Crystals of space group F-43m: net spin moment per atom and formation energy

Below are 11 crystals of space group F-43m. Their net spin moment per atom and formation energy come from calculations with r2SCAN in the unnamed plane-wave code.

<table>
<tr><th>crystal</th><th>net moment per atom (μB)</th><th>formation energy (eV/atom)</th></tr>
<tr><td>Ta4FeTe4Se4</td><td>0.315</td><td>-0.584</td></tr>
<tr><td>FeCoPt2</td><td>1.449</td><td>-0.080</td></tr>
<tr><td>Fe2CoSi</td><td>1.305</td><td>-0.323</td></tr>
<tr><td>BaCaGaRuO6</td><td>0.300</td><td>-2.205</td></tr>
<tr><td>Fe2CoSn</td><td>1.592</td><td>0.062</td></tr>
<tr><td>Fe2CoPb</td><td>1.693</td><td>0.380</td></tr>
<tr><td>Cu6SiO8</td><td>0.400</td><td>-0.695</td></tr>
<tr><td>TiNi4GeO8</td><td>0.571</td><td>-1.801</td></tr>
<tr><td>Fe2CoGe</td><td>1.480</td><td>-0.101</td></tr>
<tr><td>BaCaRuBO6</td><td>0.300</td><td>-1.829</td></tr>
<tr><td>TiNi4SnO8</td><td>0.571</td><td>-1.749</td></tr>
</table>

We can follow one element down its group: Fe2CoSi 1.305 μB, Fe2CoGe 1.480 μB, Fe2CoSn 1.592 μB, Fe2CoPb 1.693 μB. The net spin moment per atom grows from each crystal to the next. There is a trend in the table. Crystals with a larger net spin moment per atom tend to have a higher formation energy. The trend does not hold for TiNi4GeO8 and Ta4FeTe4Se4. TiNi4GeO8 has a net spin moment per atom of 0.571 μB and Ta4FeTe4Se4 one of 0.315 μB. Still, the formation energy of TiNi4GeO8 is lower: -1.801 eV/atom against -0.584 eV/atom. Of the crystals in the table, 5 contain cobalt. On average, their net spin moment per atom is 1.504 μB. For the remaining ones it is 0.409 μB.